This table gathers calculated values of surface energy and mean nearest-neighbour distance for 15 films with (110) faces. The calculations used PET-OMat-S and were run in UPET 0.3.1.

| crystal | crystal structure | film | surface energy (J/m²) | mean nearest-neighbour distance (Å) |
|---|---|---|---|---|
| CsRbPtCl6(110) | F-43m | 14.7 Å | 0.076 | 2.62 |
| NiW(110) | P4/mmm | 9.4 Å | 2.738 | 2.58 |
| FeRh(110) | CsCl type | 12.8 Å | 1.915 | 2.57 |
| CdS(110) | zinc blende | 16.8 Å | 0.354 | 2.53 |
| WMoSi2Ge2(110) | P4mm | 4.6 Å | 1.686 | 2.53 |
| AlNi(110) | CsCl type | 8.1 Å | 1.554 | 2.45 |
| ZrCoBi(110) | half-Heusler | 4.4 Å | 1.238 | 2.45 |
| ZnGeAs2(110) | I-42d | 8.1 Å | 0.558 | 2.44 |
| Mn2CoNi(110) | P4/mmm | 4.0 Å | 2.140 | 2.44 |
| MnCo3(110) | Pmmm | 6.1 Å | 2.214 | 2.43 |
| Fe4Co(110) | I4/m | 8.9 Å | 2.587 | 2.43 |
| NiCu(110) | CsCl type | 5.9 Å | 1.885 | 2.42 |
| MnO(110) | rock salt | 4.7 Å | 1.480 | 2.17 |
| ZrTi2N2O(110) | I4mm | 6.6 Å | 0.920 | 2.12 |
| EuB6(110) | Pm-3m | 5.8 Å | 2.623 | 1.87 |

The mean nearest-neighbour distance is largest for CsRbPtCl6(110) (2.62 Å) and smallest for EuB6(110) (1.87 Å). We find no clear connection between the mean nearest-neighbour distance and the surface energy in this set. The mean nearest-neighbour distance hardly separates ZrCoBi(110) (2.45 Å) from Fe4Co(110) (2.43 Å), whereas the surface energy does (1.238 J/m² versus 2.587 J/m²).